This section collects mean nearest-neighbour distance, minimum direct gap, effective electron mass and formation energy for 6 crystals that contain indium. All values are my own PBEsol results from VASP 6.6.1.

```
crystal      structure  mean nearest-neighbour distance (Å)  minimum direct gap (eV)  electron mass (mₑ)  formation energy (eV/atom)
La2ScInO6       P4/mmm                                 2.19                      2.3                 0.7                     -2.8704
AlInCu2O4         Imm2                                 1.88                      1.1                 0.5                     -1.6144
InBiO3             R32                                 2.23                      1.7                 0.5                     -1.4056
Y2Sc3In2N7         R3m                                 2.29                      1.3                 0.4                     -1.3519
In6TeO12           R-3                                 2.03                      1.2                 0.2                     -1.5850
Al2In4As3P3         Cm                                 2.49                      0.7                 0.1                     -0.2844
```

- Where the mean nearest-neighbour distance is larger, the formation energy tends to be higher too.
- La2ScInO6 and AlInCu2O4 go against this: La2ScInO6 has the larger mean nearest-neighbour distance of the two (2.19 Å against 1.88 Å), yet its formation energy is lower (-2.8704 eV/atom against -1.6144 eV/atom).
- I find the largest value of mean nearest-neighbour distance for Al2In4As3P3, 2.49 Å, and the smallest for AlInCu2O4, 1.88 Å.